Crystals of space group R-3m: volume per atom, formation energy and density

The following table gathers 14 crystals of space group R-3m, together with their volume per atom, formation energy and density as calculated at the PBE level in Quantum ESPRESSO.

```
crystal     volume per atom (Å³)  formation energy (eV/atom)  density (g/cm³)
CaTi4O8                    13.26                     -2.9794            3.462
RbLaO2                     20.19                     -2.6004            5.270
YSc6N7                     11.93                     -1.8712            4.539
Li2NbCo3O8                  9.83                     -1.6888            4.967
Sc5Al2N7                   10.63                     -1.6604            4.205
CaTi4S8                    21.33                     -1.5137            2.922
Sr2NCl                     23.41                     -1.4636            3.985
Rb3Au3Sb2                  34.97                     -0.4638            6.475
ZrHgN2                     13.78                     -0.2821            9.633
CuPt                       13.93                     -0.1637           15.414
GaInP2                     19.20                      0.0040            5.329
AlGa                       17.43                      0.0384            4.605
CoIr                       12.93                      0.0389           16.126
Nb2AgRu3                   16.18                      0.2730           10.210
```

The density is highest for CoIr, at 16.126 g/cm³, and lowest for CaTi4S8, at 2.922 g/cm³. As a rule, though not without exceptions, the crystals whose density is higher are also those whose formation energy is higher. You can see an exception in RbLaO2 and Sr2NCl: RbLaO2 has the higher density of the two, 5.270 g/cm³ compared with 3.985 g/cm³, and still its formation energy (-2.6004 eV/atom) is lower than that of Sr2NCl (-1.4636 eV/atom). A further exception is Rb3Au3Sb2. Its density of 6.475 g/cm³ is higher than that of AlGa, which has 4.605 g/cm³, but its formation energy is lower, at -0.4638 eV/atom compared with 0.0384 eV/atom. With densities of 5.270 g/cm³ and 5.329 g/cm³, RbLaO2 and GaInP2 are practically alike in this respect, but their formation energies of -2.6004 eV/atom and 0.0040 eV/atom are clearly apart.